**On the density of states near the Fermi level, maximum zone-centre phonon frequency without LO shift and minimum optical phonon frequency of crystals of space group P-3m1 that contain tantalum**

The table lists density of states near the Fermi level, maximum zone-centre phonon frequency without LO shift and minimum optical phonon frequency for 8 crystals of space group P-3m1 that contain tantalum, calculated with PBE in SIESTA 5.4.2.

```
crystal  DOS within 0.2 eV of the Fermi level (states/eV per atom)  max. phonon at Γ, no LO shift (cm⁻¹)  min. optical phonon at Γ (cm⁻¹)
TaWC2                                                         0.47                                 658.8                           126.55
TaMoC2                                                        0.58                                 647.4                           138.84
TaNbC2                                                        0.44                                 607.9                            81.89
ScTaS2                                                        0.31                                 332.1                           170.54
Ta2Mo                                                         0.95                                 195.2                           120.67
ZrTa                                                          1.64                                 185.3                           −87.37
Ta2Nb                                                         1.34                                 168.5                            95.43
TiTa2                                                         1.65                                 164.0                            82.39
```

The highest density of states near the Fermi level belongs to TiTa2 (1.65 states/eV per atom), the lowest to ScTaS2 (0.31 states/eV per atom). A higher maximum zone-centre phonon frequency without LO shift mostly goes with a lower density of states near the Fermi level. Compared with ScTaS2, TaWC2 has a higher maximum zone-centre phonon frequency without LO shift (658.8 cm⁻¹, 332.1 cm⁻¹) and still a higher density of states near the Fermi level (0.47 states/eV per atom, 0.31 states/eV per atom).

The table reports imaginary frequencies as negative numbers. Where they occur, the structure is not stable in this form.